# Table of crystals that contain nitrogen with Fermi velocity and density of states near the Fermi level

We calculate Fermi velocity and density of states near the Fermi level for 13 crystals that contain nitrogen with r2SCAN, running VASP 6.6.1, and list the results below. We take structures that were relaxed beforehand with PBE, not with the method of these calculations.

```json
[
  {"crystal": "VN (zinc blende)", "mean Fermi velocity (×10⁵ m/s)": 2.11, "DOS within 0.2 eV of the Fermi level (states/eV per atom)": 1.111},
  {"crystal": "AlWN2 (P3m1)", "mean Fermi velocity (×10⁵ m/s)": 2.37, "DOS within 0.2 eV of the Fermi level (states/eV per atom)": 0.668},
  {"crystal": "V2CN (P4/mmm)", "mean Fermi velocity (×10⁵ m/s)": 4.66, "DOS within 0.2 eV of the Fermi level (states/eV per atom)": 0.658},
  {"crystal": "TaNbCN (Cm)", "mean Fermi velocity (×10⁵ m/s)": 3.44, "DOS within 0.2 eV of the Fermi level (states/eV per atom)": 0.514},
  {"crystal": "WN (WC type)", "mean Fermi velocity (×10⁵ m/s)": 7.18, "DOS within 0.2 eV of the Fermi level (states/eV per atom)": 0.497},
  {"crystal": "ZrWN2 (R-3m)", "mean Fermi velocity (×10⁵ m/s)": 6.18, "DOS within 0.2 eV of the Fermi level (states/eV per atom)": 0.453},
  {"crystal": "AlGaSbN (P-6m2)", "mean Fermi velocity (×10⁵ m/s)": 3.78, "DOS within 0.2 eV of the Fermi level (states/eV per atom)": 0.411},
  {"crystal": "NbMoN2 (P-3m1)", "mean Fermi velocity (×10⁵ m/s)": 6.09, "DOS within 0.2 eV of the Fermi level (states/eV per atom)": 0.395},
  {"crystal": "WN (NiAs type)", "mean Fermi velocity (×10⁵ m/s)": 8.27, "DOS within 0.2 eV of the Fermi level (states/eV per atom)": 0.390},
  {"crystal": "TaWN2 (Pmm2)", "mean Fermi velocity (×10⁵ m/s)": 5.18, "DOS within 0.2 eV of the Fermi level (states/eV per atom)": 0.386},
  {"crystal": "HfTaN2 (P-6m2)", "mean Fermi velocity (×10⁵ m/s)": 4.88, "DOS within 0.2 eV of the Fermi level (states/eV per atom)": 0.327},
  {"crystal": "HfSiCN (P4/mmm)", "mean Fermi velocity (×10⁵ m/s)": 8.74, "DOS within 0.2 eV of the Fermi level (states/eV per atom)": 0.259},
  {"crystal": "In2SeN (R-3m)", "mean Fermi velocity (×10⁵ m/s)": 9.62, "DOS within 0.2 eV of the Fermi level (states/eV per atom)": 0.242}
]
```

Among these crystals, VN shows the highest density of states near the Fermi level (1.111 states/eV per atom), while In2SeN shows the lowest (0.242 states/eV per atom). We see a general tendency for a higher density of states near the Fermi level to go with a lower Fermi velocity.

Not every pair follows the pattern. For WN (WC type) and HfTaN2, the densities of states near the Fermi level are 0.497 states/eV per atom and 0.327 states/eV per atom, so WN (WC type) has the higher density of states near the Fermi level, yet the Fermi velocities are 7.18 ×10⁵ m/s and 4.88 ×10⁵ m/s, and the Fermi velocity of WN (WC type) is the higher one. Likewise, the comparison of ZrWN2 with TaWN2 runs against the tendency. ZrWN2 has the higher density of states near the Fermi level, 0.453 states/eV per atom compared with 0.386 states/eV per atom, but its Fermi velocity of 6.18 ×10⁵ m/s is higher than the 5.18 ×10⁵ m/s we compute for TaWN2.